### Band gaps for a set of crystals that contain cadmium

For 9 crystals that contain cadmium, the band gaps given here were calculated with HSE06, using VASP. Before these calculations, the structures were relaxed with PBE. The column for mean atomic mass needs no calculation, since it follows from the chemical formula.

| crystal | band gap (eV) | mean atomic mass (u) |
|---|---|---|
| Zn2Cd2Te3Se (Fmm2) | 1.511 | 102 |
| MgCd2Te2Se (P3m1) | 1.349 | 97 |
| ZnCdSn2Sb4 (Aem2) | 0.000 | 113 |
| ZrCdO3 (R32) | 3.903 | 50 |
| Mg3CdO4 (Pm-3m) | 2.623 | 31 |
| ZnCdHg2Te4 (I-42m) | 0.649 | 136 |
| Cd2AsI (P3m1) | 0.526 | 107 |
| CdPbSeS (P3m1) | 1.680 | 108 |
| KCdCl3 (Pnma) | 4.957 | 52 |

As a rule, though with some exceptions, the crystals with the higher mean atomic masses have the smaller band gaps. For CdPbSeS (mean atomic mass 108 u, band gap 1.680 eV) and MgCd2Te2Se (mean atomic mass 97 u, band gap 1.349 eV), the tendency fails: the higher mean atomic mass belongs to CdPbSeS, yet its band gap is larger.